### Summary of work function and density of states near the Fermi level across films with (100) faces

Entries: 7 films with (100) faces. Columns: work function and density of states near the Fermi level, as calculated with PBE in VASP.

```
crystal          crystal structure                     film  work function (eV)  DOS within 0.2 eV of the Fermi level (states/eV per atom)
TiSi(100)                        –   7 Å, Ti at the surface                 3.9                                                        0.7
Nb2CN(100)                    C2/m                   20.0 Å                 3.4                                                        0.4
Ru4Si2GeSn(100)                  –  10 Å, Sn at the surface                 4.4                                                        0.8
VWMoSi6(100)                  Fmm2                    6.8 Å                 4.2                                                        0.9
Si2Ge2SnC(100)                Imm2                    5.8 Å                 4.7                                                        0.3
ZrHf2TaSi4(100)                  –  11 Å, Ta at the surface                 4.1                                                        0.4
Ba2PdO3(100)                  Immm                    5.8 Å                 2.9                                                        0.5
```

VWMoSi6(100) has the highest density of states near the Fermi level (0.9 states/eV per atom), Si2Ge2SnC(100) the lowest (0.3 states/eV per atom). No clear link between the work function and the density of states near the Fermi level is visible here.